The 14 crystals of space group R3m in the table below were calculated with PET-MAD-S 1.6 in UPET 0.3.1, and for each we give the minimum optical phonon frequency and volume per atom.

| crystal | min. optical phonon at Γ (cm⁻¹) | volume per atom (Å³) |
|---|---|---|
| CdSiN2 | 126.30 | 12.13 |
| Zn5Te4S | 32.70 | 26.69 |
| Ge4Sn2Pb3C | 25.12 | 28.19 |
| MgZnSe2 | 56.17 | 24.49 |
| Si6GeSn | 99.81 | 22.09 |
| TaSi7C8 | 71.97 | 10.81 |
| HfTi3P3C | 104.49 | 14.61 |
| In2AsP | 47.83 | 27.05 |
| Al2In3P5 | 42.74 | 23.56 |
| AlIn3Sb3As | 40.23 | 31.75 |
| Si3C | 164.34 | 14.56 |
| CdPbTeSe | 52.61 | 28.73 |
| HfTiC | 183.37 | 14.70 |
| AlInB2N4 | 96.62 | 9.27 |

As a rule, though not a strict one, the minimum optical phonon frequency decreases as the volume per atom increases. The trend does not hold for HfTiC and AlInB2N4. Although the volume per atom of HfTiC is larger (14.70 Å³ versus 9.27 Å³), its minimum optical phonon frequency (183.37 cm⁻¹) is higher than that of AlInB2N4 (96.62 cm⁻¹). For HfTi3P3C and HfTiC the volume per atom is nearly the same, 14.61 Å³ and 14.70 Å³, whereas the minimum optical phonon frequency differs clearly: 104.49 cm⁻¹ for HfTi3P3C and 183.37 cm⁻¹ for HfTiC. Of the crystals listed, 4 contain silicon. Their minimum optical phonon frequency averages 115.61 cm⁻¹, against 68.19 cm⁻¹ for the remaining ones. HfTiC has the highest minimum optical phonon frequency in the table, at 183.37 cm⁻¹, and Ge4Sn2Pb3C has the lowest minimum optical phonon frequency, at 25.12 cm⁻¹.